## Table of bulk modulus and Young's modulus for crystals of space group Pm

This table lists the bulk modulus and Young's modulus of 14 crystals of space group Pm, calculated with MACE-MPA-0 in MACE 0.3.16.

```
crystal        bulk modulus (GPa)  Young's modulus (GPa)
ZrHfTi4N6                  251.53                  348.9
Ni6PtIrSi8                 168.26                  190.9
MgHfFe2Re2                 165.24                  179.8
Ni7PdSi8                   162.11                  185.8
ZrTi2MoSi4                 156.14                  222.1
Ni3PdSi3Ge                 149.22                  170.2
Ba2Sc4ZrHfO12              147.88                  168.3
CoNiPd2Si2Ge2              145.69                  153.8
ZnBe2CdO4                  141.29                  163.0
NiPd5SiGe2                 135.05                   96.5
Cu2Ag10Sn3Sb                68.90                   44.4
Mg3Zn4CdS8                  60.63                   61.3
YAlGa2As4                   56.85                   23.3
Cd8Te3Se2S3                 41.02                   37.5
```

There is a general tendency here: the bulk modulus is mostly higher where the Young's modulus is higher. Compare ZrTi2MoSi4 with MgHfFe2Re2. Although the Young's modulus of ZrTi2MoSi4 is higher (222.1 GPa against 179.8 GPa), its bulk modulus is lower, at 156.14 GPa against 165.24 GPa. On average, the Young's modulus is 246.4 GPa for the 3 crystals that contain zirconium and 118.8 GPa for the rest.